# Crystals of space group I-42m that contain phosphorus: Debye temperature, elastic constant C33, minimum optical phonon frequency and elastic constant C13

We calculated the Debye temperature, elastic constant C33, minimum optical phonon frequency and elastic constant C13 of 6 crystals of space group I-42m that contain phosphorus with PET-OMat-S, using UPET 0.3.1. The results are shown in the table below.

```
crystal    elastic Debye temperature (K)  C33 (GPa)  min. optical phonon at Γ (cm⁻¹)  C13 (GPa)
Ag3PTe4                            150.0         46                             26.7       35.9
LiAg2PS4                           237.8         62                             43.7       38.5
In4As3P                            248.4         75                             55.8       38.1
BeAl2SiP4                          606.4        146                            165.4       59.2
Li3PO4                             648.5        101                            242.5       61.8
B4AsP3                             884.8        295                            255.7       65.4
```

The minimum optical phonon frequency spans a range from 26.7 cm⁻¹ for Ag3PTe4 up to 255.7 cm⁻¹ for B4AsP3. These are the lowest and highest values in the table. The Debye temperature and the minimum optical phonon frequency put these crystals in the same order. Every crystal keeps its place, whichever of the two we sort by.